Computed minimum optical phonon frequency, Debye temperature and longitudinal speed of sound of selected crystals of three elements

We computed the minimum optical phonon frequency, Debye temperature and longitudinal speed of sound of 10 crystals of three elements with MACE-MPA-0 in MACE. The values are listed below.

```
crystal    structure  min. optical phonon at Γ (cm⁻¹)  elastic Debye temperature (K)  longitudinal speed of sound (km/s)
MnFePt2         Pmmm                               92                            305                               4.469
AlInNi2       P4/mmm                               71                            344                               5.186
ZrZn2In       P4/mmm                              101                            353                               4.834
Pd4Si3Ge          Pm                               79                            354                               5.090
Ga3AsP2         P3m1                               66                            364                               5.488
Na7InO4         Cmmm                               60                            373                               5.142
Zr3Ta2Si3   P6_3/mcm                               76                            407                               5.797
Fe3Ni8Pt        Pmmm                               92                            472                               5.959
CoNiRu          Pmm2                               95                            494                               6.200
ZrAl2O5         Cmcm                              −66                            622                               7.858
```

Of all entries, ZrAl2O5 shows the highest longitudinal speed of sound, at 7.858 km/s, while MnFePt2 shows the lowest longitudinal speed of sound, at 4.469 km/s. In most cases, a higher Debye temperature goes together with a higher longitudinal speed of sound. The trend does not hold for Pd4Si3Ge and AlInNi2. Although Pd4Si3Ge has the higher Debye temperature of the two (354 K against 344 K), its longitudinal speed of sound is lower than that of AlInNi2 (5.090 km/s against 5.186 km/s). A negative frequency in this table is to be read as an imaginary one. This indicates that the structure, as given, is not a stable form.